Mean nearest-neighbour distance, density and lattice parameter c of crystals of the CdI2 type

For 19 crystals of the CdI2 type, the mean nearest-neighbour distance, density and lattice parameter c were calculated with r2SCAN+D3(BJ), using GPAW, and the results are collected in the following table.

| crystal | mean nearest-neighbour distance (Å) | density (g/cm³) | c (Å) |
|---|---|---|---|
| PtSe2 | 2.513 | 9.408 | 5.170 |
| HfTe2 | 2.878 | 7.854 | 6.735 |
| HfSe2 | 2.666 | 7.440 | 6.175 |
| TaS2 | 2.465 | 7.033 | 5.901 |
| SnO2 | 2.085 | 6.318 | 4.520 |
| ZrTe2 | 2.897 | 6.290 | 6.678 |
| TiTe2 | 2.758 | 6.266 | 6.520 |
| HfS2 | 2.541 | 6.041 | 5.850 |
| VSe2 | 2.471 | 5.864 | 6.156 |
| SnSe2 | 2.711 | 5.829 | 6.225 |
| ZrSe2 | 2.687 | 5.434 | 6.149 |
| MgSe2 | 2.665 | 4.555 | 4.647 |
| MgI2 | 2.923 | 4.472 | 6.901 |
| SnS2 | 2.568 | 4.410 | 5.942 |
| BaI2 | 3.466 | 4.133 | 6.867 |
| ZrS2 | 2.561 | 3.805 | 5.820 |
| CuCl2 | 2.418 | 3.775 | 5.618 |
| TiS2 | 2.417 | 3.268 | 5.670 |
| BeCl2 | 2.253 | 2.582 | 5.647 |

At the extremes of the table are MgI2, whose lattice parameter c of 6.901 Å is the largest lattice parameter c listed, and SnO2, whose lattice parameter c of 4.520 Å is the smallest lattice parameter c. The table shows a broad tendency for the lattice parameter c to follow the mean nearest-neighbour distance: where the mean nearest-neighbour distance is larger, the lattice parameter c is usually larger too. MgSe2 departs from this tendency. Its mean nearest-neighbour distance is larger than that of TaS2 (2.665 Å against 2.465 Å), yet its lattice parameter c is smaller (4.647 Å against 5.901 Å). The 3 crystals that contain tellurium have a mean lattice parameter c of 6.644 Å, compared with 5.829 Å for the remainder.